We calculate the density and mean nearest-neighbour distance of 11 crystals of four elements with rVV10, running the unnamed code, and collect the results in this table. The formula alone fixes the mean atomic mass, so this column is not a calculated result.

| crystal | structure | mean atomic mass (u) | density (g/cm³) | mean nearest-neighbour distance (Å) |
|---|---|---|---|---|
| H2C5S2N2 | P2_1/c | 14.0 | 1.8 | 1.32 |
| AlBAsN | P3m1 | 31.7 | 3.8 | 1.96 |
| TaSi4Ge2C3 | P3m1 | 47.5 | 5.4 | 2.10 |
| TiCrBr2O2 | Pmm2 | 48.6 | 4.4 | 2.18 |
| HfSiSnC | P3m1 | 84.3 | 7.6 | 2.29 |
| Al2Ga4As3I3 | Cm | 78.2 | 4.4 | 2.59 |
| PbAs2Te2O2 | R-3m | 92.0 | 6.9 | 2.62 |
| ZrHfTeS3 | Cm | 82.2 | 5.4 | 2.63 |
| WMoTe2Se2 | P3m1 | 115.5 | 8.0 | 2.66 |
| NbMo3Te6Se2 | Imm2 | 108.7 | 7.0 | 2.71 |
| GeBi3SbTe7 | P3m1 | 142.9 | 6.9 | 3.11 |

The mean nearest-neighbour distance and the mean atomic mass tend to rise together: a larger mean nearest-neighbour distance usually comes with a higher mean atomic mass. The tendency does not hold for Al2Ga4As3I3 and HfSiSnC. Although Al2Ga4As3I3 has a larger mean nearest-neighbour distance (2.59 Å, against 2.29 Å for HfSiSnC), its mean atomic mass of 78.2 u is lower than the 84.3 u of HfSiSnC. The table's largest mean nearest-neighbour distance belongs to GeBi3SbTe7 (3.11 Å), its smallest to H2C5S2N2 (1.32 Å).